### Calculated distance to the site's neighbours and change in volume per atom of molybdenum-doped crystals that contain ruthenium

Below are 6 molybdenum-doped crystals that contain ruthenium with their distance to the site's neighbours and change in volume per atom. The values come from PBEsol calculations in VASP.

| crystal | crystal structure | defect | mean distance to neighbours (Å) | change in volume (%) |
|---|---|---|---|---|
| Ba2TaRuO6 | Fm-3m | Mo-doped, cell of 40 atoms | 1.968 | -0.646 |
| TaRu3 | Cu3Au type | Mo-doped, cell of 32 atoms | 2.692 | -0.433 |
| TaRuSb | half-Heusler | Mo-doped, cell of 24 atoms | 2.629 | -0.407 |
| PtRu | P4/mmm | Mo-doped, −1.6% biaxial strain in the (001) plane, cell of 32 atoms | 2.700 | 0.388 |
| VFeRu2 | Heusler | Mo-doped, cell of 32 atoms | 2.601 | 0.758 |
| Al4CoNiRu2 | R-3m | Mo-doped, cell of 32 atoms | 2.567 | 1.038 |

Of all the entries, Mo-doped Al4CoNiRu2 has the largest change in volume per atom, at 1.038 %. The smallest is that of Mo-doped Ba2TaRuO6, at -0.646 %. Across this table, the change in volume per atom gives no clear guide to the distance to the site's neighbours. Crystals that contain tantalum (3 of them) have an average change in volume per atom of -0.495 %, and the others one of 0.728 %.